Calculated maximum atomic spin moment and band gap on the k-point mesh for crystals of three elements

For 16 crystals of three elements, the table gives the maximum atomic spin moment and band gap on the k-point mesh calculated with r2SCAN in VASP 6.6.1. Structures used here come from an earlier relaxation with PBE+U. Zero stands for any gap under 0.1 eV. The mean atomic mass is not a calculated result but follows from the formula.

```
crystal	structure	mean atomic mass (u)	max. spin moment of an atom (μB)	gap on the k-point mesh (eV)
BiVO4	I4_1/a	54	0.0	2.37
VAg3O3	I-43m	60	0.0	2.14
Sr2V3O9	Cc	34	1.0	0.69
TlNiO2	P6_3/mmc	74	1.4	0.00
Zn3Ni9O16	C2	35	1.6	0.00
V4B6O15	R3	20	1.8	0.87
BaVF5	Pmma	40	1.9	0.97
Na6Co2O5	P4_2/mnm	26	2.4	1.47
Cr2BeO4	Pnma	25	3.0	2.09
TaFeF6	P4_2/mcm	44	3.6	0.36
CaMnF5	C2/c	27	3.7	1.28
SrMn2F8	I422	32	3.8	3.16
FeAg6O4	P6_3mc	70	3.9	0.00
Mn2BO4	P2_1/c	26	4.5	0.42
MnAu2O3	Pmmn	83	4.5	0.00
Mn3NiF8	Cmm2	31	4.6	2.32
```

Across the table, knowing the maximum atomic spin moment of a crystal says little about its mean atomic mass. A mean maximum atomic spin moment of 0.9 μB is found for the 5 crystals that contain vanadium, against 3.4 μB for the others.